In this example, MACE 0.3.16 and MACE-MPA-0+D3(BJ) were used to calculate the distance to the site's neighbours and change in volume per atom for 9 lead-doped crystals that contain sulfur, and the results are collected in the table below.

```
crystal     crystal structure                      defect  mean distance to neighbours (Å)  change in volume (%)
LiGaS2                    R3m  Pb-doped, cell of 28 atoms                            2.759                 4.841
BaYCuS3                  Cmcm  Pb-doped, cell of 36 atoms                            2.737                 3.081
Sc2S3                    Fddd  Pb-doped, cell of 40 atoms                            2.745                 2.877
Rb3InS3                  C2/m  Pb-doped, cell of 28 atoms                            2.703                 2.461
GaInSeS                  P3m1  Pb-doped, cell of 32 atoms                            2.676                 1.524
BiSb3Te3S3                R3m  Pb-doped, cell of 30 atoms                            2.939                 0.700
Bi2Sb2Te5S                 Cm  Pb-doped, cell of 30 atoms                            3.182                 0.673
In6Te3Se2S               P3m1  Pb-doped, cell of 48 atoms                            2.812                 0.447
Ga3InSe2S2               P3m1  Pb-doped, cell of 32 atoms                            2.629                 0.020
```

Next, look at distance to the site's neighbours against change in volume per atom. Here the values do not follow any clear pattern. Among these crystals, Pb-doped LiGaS2 has the largest change in volume per atom (4.841 %). The smallest value, 0.020 %, is found for Pb-doped Ga3InSe2S2.